**A table of bismuth-doped crystals that contain selenium with their change in volume per atom and distance to the site's neighbours**

The table below lists the change in volume per atom and distance to the site's neighbours of 18 bismuth-doped crystals that contain selenium, all calculated with PBEsol in VASP 6.6.1.

```
crystal      crystal structure                                                                 defect  change in volume (%)  mean distance to neighbours (Å)
Mg3SeS2                   P3m1                                             Bi-doped, cell of 24 atoms                   4.0                             2.79
CdHg2Se3                  P3m1                                             Bi-doped, cell of 24 atoms                   3.1                             2.84
Mg6SeSO4                 P-3m1                                             Bi-doped, cell of 48 atoms                   3.1                             2.70
Li2Mg3As2Se             P4/mmm                                             Bi-doped, cell of 32 atoms                   2.8                             2.80
Se                      P3_221                                             Bi-doped, cell of 27 atoms                   2.4                             2.75
Hg4SeS3                  P-43m                                             Bi-doped, cell of 32 atoms                   2.3                             2.78
Te2Se                       C2                                             Bi-doped, cell of 24 atoms                   2.3                             2.96
Zn4SeS3                   Pmm2                                             Bi-doped, cell of 32 atoms                   2.1                             2.61
Cd2HgTe2Se                P3m1                                             Bi-doped, cell of 24 atoms                   2.0                             2.83
Zn2TeSe                    R3m                                             Bi-doped, cell of 28 atoms                   1.9                             2.64
Zn3CdSeS3                   Pm      Bi-doped, +1% biaxial strain in the (001) plane, cell of 32 atoms                   1.5                             2.65
Cd2SeS                    P3m1                                             Bi-doped, cell of 36 atoms                   1.4                             2.80
Cd4Te3Se                 P-43m                                             Bi-doped, cell of 32 atoms                   1.4                             2.82
Mg2HgSeS2                 P3m1                                             Bi-doped, cell of 24 atoms                   1.4                             2.78
ZnSe                  wurtzite  Bi-doped, +0.75% biaxial strain in the (0001) plane, cell of 36 atoms                   1.3                             2.63
Cu4SeO                   P-43m                                             Bi-doped, cell of 24 atoms                  −0.2                             2.55
ZnHgTeSe                   R3m                                             Bi-doped, cell of 28 atoms                  −0.3                             2.75
Y2Se2S                   P-6m2     Bi-doped, −1% biaxial strain in the (0001) plane, cell of 35 atoms                  −0.5                             2.84
```

Reading down the distance to the site's neighbours column, Bi-doped Te2Se has the largest value at 2.96 Å, and Bi-doped Cu4SeO has the smallest at 2.55 Å. In this set of crystals, knowing the distance to the site's neighbours tells us little about the change in volume per atom. Look at Bi-doped Cd2HgTe2Se next to Bi-doped Y2Se2S: a distance to the site's neighbours of 2.83 Å against 2.84 Å is hardly a difference, but a change in volume per atom of 2.0 % against −0.5 % clearly is.